Computed Poisson's ratio, band gap, longitudinal speed of sound and transverse speed of sound of crystals of space group Pmn2_1

Here we have 6 crystals of space group Pmn2_1, and the table gives their Poisson's ratio, band gap, longitudinal speed of sound and transverse speed of sound as we calculate them with PBEsol in VASP.

| crystal | Poisson's ratio | band gap (eV) | longitudinal speed of sound (km/s) | transverse speed of sound (km/s) |
|---|---|---|---|---|
| LiBiTeSe | 0.287 | 0.752 | 2.751 | 1.504 |
| AlCuTe2 | 0.314 | 0.168 | 4.017 | 2.091 |
| Pb2SeS | 0.267 | 0.164 | 3.423 | 1.930 |
| OsSnO | 0.264 | 0.160 | 3.369 | 1.908 |
| NiRuSiGe | 0.278 | 0.000 | 6.372 | 3.534 |
| NiRuGe2 | 0.291 | 0.000 | 5.735 | 3.114 |

Transverse speed of sound and band gap tend to pull in opposite directions here: a higher transverse speed of sound usually comes with a smaller band gap. Compare AlCuTe2 with OsSnO. With 2.091 km/s against 1.908 km/s, AlCuTe2 has the higher transverse speed of sound, yet its band gap of 0.168 eV comes out larger than the 0.160 eV we find for OsSnO.